We calculate the density and mean nearest-neighbour distance of 19 crystals that contain tellurium with SevenNet-l3i5, using SevenNet 0.13.0, and collect the results in the table below. The column for the mean atomic mass follows from each formula and needs no calculation.

| crystal | structure | mean atomic mass (u) | density (g/cm³) | mean nearest-neighbour distance (Å) |
|---|---|---|---|---|
| BaPt2Te3 | P4_12_12 | 151.72 | 7.671 | 2.760 |
| CuAsTe | Pnma | 88.69 | 5.752 | 2.457 |
| Rb2MnTe2 | Ibam | 96.21 | 3.890 | 3.156 |
| TeSe3 | Im-3m | 91.13 | 6.122 | 2.913 |
| Cd6Te5Se | P31m | 115.95 | 5.444 | 2.801 |
| Zn2TeS | Cm | 72.60 | 4.849 | 2.461 |
| Li2Te | antifluorite | 47.16 | 3.396 | 2.822 |
| Ge3Sb2Te3S3 | Cm | 85.49 | 4.956 | 2.598 |
| Zn4Te2SeS | Amm2 | 78.47 | 5.082 | 2.495 |
| MoTeO6 | I4/m | 39.94 | 4.932 | 1.916 |
| Ni3TeO6 | R3 | 39.97 | 6.178 | 1.990 |
| Na3AsTe4 | P-42_1c | 81.79 | 4.334 | 2.847 |
| TeO3 | Pnma | 43.90 | 5.883 | 1.945 |
| Ni2TeS | P-6m2 | 69.26 | 7.168 | 2.522 |
| Sn4PbTe5 | I4/mmm | 132.00 | 6.550 | 3.208 |
| CoNiTe2 | P-3m1 | 93.21 | 8.604 | 2.621 |
| Cd3Hg3Te5S | Pmmm | 134.09 | 7.973 | 2.957 |
| ZrGeTe4 | Cmc2_1 | 112.38 | 5.825 | 2.769 |
| Mg2Hg3Te5 | Imm2 | 128.84 | 5.921 | 2.842 |

- The table shows a tendency for the mean atomic mass to increase with the mean nearest-neighbour distance.
- A case that does not fit is the comparison of Rb2MnTe2 (mean nearest-neighbour distance 3.156 Å, mean atomic mass 96.21 u) with BaPt2Te3 (mean nearest-neighbour distance 2.760 Å, mean atomic mass 151.72 u), where the larger mean nearest-neighbour distance is accompanied by a lower mean atomic mass.
- Li2Te and CuAsTe also depart from the tendency. Li2Te has the larger mean nearest-neighbour distance of the two, at 2.822 Å against 2.457 Å, yet its mean atomic mass of 47.16 u is lower than the 88.69 u of CuAsTe.
- Sn4PbTe5 gives the largest mean nearest-neighbour distance, 3.208 Å. At the other end, MoTeO6 gives 1.916 Å.
- The mean nearest-neighbour distance barely separates Li2Te (2.822 Å) from Mg2Hg3Te5 (2.842 Å), while the mean atomic mass does: 47.16 u against 128.84 u.